The lattice parameter c and volume per atom given below for 8 crystals of space group P4_2 were obtained from PBE calculations performed with VASP 6.6.1. We note that the mean atomic mass follows from the composition and was not computed.

| crystal | c (Å) | volume per atom (Å³) | mean atomic mass (u) |
|---|---|---|---|
| Pt2NCl | 5.956 | 21.0 | 109.9 |
| Pd2IN | 6.271 | 21.9 | 88.4 |
| TbMn2Ir2B4 | 3.942 | 11.7 | 77.4 |
| Pd2BrN | 6.206 | 20.7 | 76.7 |
| LaMn2Os2B4 | 3.961 | 12.1 | 74.7 |
| Pd2NCl | 6.068 | 19.8 | 65.6 |
| Cu2NCl | 5.336 | 16.9 | 44.1 |
| Ni2NCl | 4.871 | 14.5 | 41.7 |

In most cases, a crystal whose volume per atom is larger also has a lattice parameter c that is larger. The trend does not hold for Pt2NCl and Pd2BrN. The volume per atom is larger for Pt2NCl (21.0 Å³) than for Pd2BrN (20.7 Å³), but the lattice parameter c of Pt2NCl, 5.956 Å, is smaller than the 6.206 Å of Pd2BrN. With PBE, volumes typically come out slightly larger than in experiment, and densities therefore slightly smaller.